# Results for crystals with the rutile structure: formation energy and lattice parameter c

The table below lists the formation energy and lattice parameter c of 12 crystals with the rutile structure. All values were calculated with PBEsol in VASP.

\begin{tabular}{lrr}
\hline
crystal & formation energy (eV/atom) & c (Å) \\
\hline
CaSi2 & 0.387 & 5.896 \\
CaC2 & 0.118 & 5.273 \\
CaGe2 & 0.112 & 5.948 \\
LaH2 & -0.416 & 4.125 \\
WS2 & -0.470 & 3.167 \\
PtO2 & -0.564 & 3.204 \\
Cs2O & -0.998 & 4.285 \\
Hf2N & -1.404 & 3.221 \\
MnO2 & -1.737 & 2.832 \\
ZnF2 & -2.300 & 3.138 \\
VO2 & -2.470 & 2.806 \\
TaO2 & -2.682 & 2.857 \\
\hline
\end{tabular}

In this table, a higher formation energy mostly goes along with a larger lattice parameter c. Cs2O and WS2 are one counterexample. The formation energy of WS2 (-0.470 eV/atom) is higher than that of Cs2O (-0.998 eV/atom), but the lattice parameter c of WS2 (3.167 Å) is smaller than that of Cs2O (4.285 Å).